Calculated values of Young's modulus and c-axis lattice thermal conductivity at 300 K for crystals that contain gallium

We calculate the Young's modulus and c-axis lattice thermal conductivity at 300 K of 11 crystals that contain gallium with PET-OMat-S in UPET 0.3.1, and the table below gives the results.

| crystal | Young's modulus (GPa) | c-axis lattice thermal conductivity at 300 K (W/(m K)) |
|---|---|---|
| Ga3In5Sb8 (I-4m2) | 50 | 8 |
| Ga7Sb2As2P3 (R3m) | 89 | 8 |
| AlGaBi2 (I-42d) | 52 | 12 |
| Ga3InSb2As2 (P3m1) | 70 | 12 |
| AlGa2Sb2P (I-4m2) | 81 | 13 |
| AlGaIn2O6 (P-6m2) | 208 | 13 |
| AlGa2SbAs2 (I-4m2) | 85 | 16 |
| AlGaBAs3 (P3m1) | 114 | 17 |
| Ga2BSbAs2 (P3m1) | 111 | 23 |
| Al3GaIn2N6 (P3m1) | 221 | 29 |
| Al2GaP3 (I-4m2) | 120 | 30 |

Among the crystals that contain antimony, 6 in all, the mean c-axis lattice thermal conductivity at 300 K is 13 W/(m K). For the rest it is 20 W/(m K). Sorting the rows by Young's modulus shows that the c-axis lattice thermal conductivity at 300 K mostly grows along with it, so a higher Young's modulus tends to mean a higher c-axis lattice thermal conductivity at 300 K. AlGaIn2O6 and Ga2BSbAs2 go against this tendency. The Young's modulus of AlGaIn2O6 is higher (208 GPa against 111 GPa), yet its c-axis lattice thermal conductivity at 300 K is lower (13 W/(m K) against 23 W/(m K)).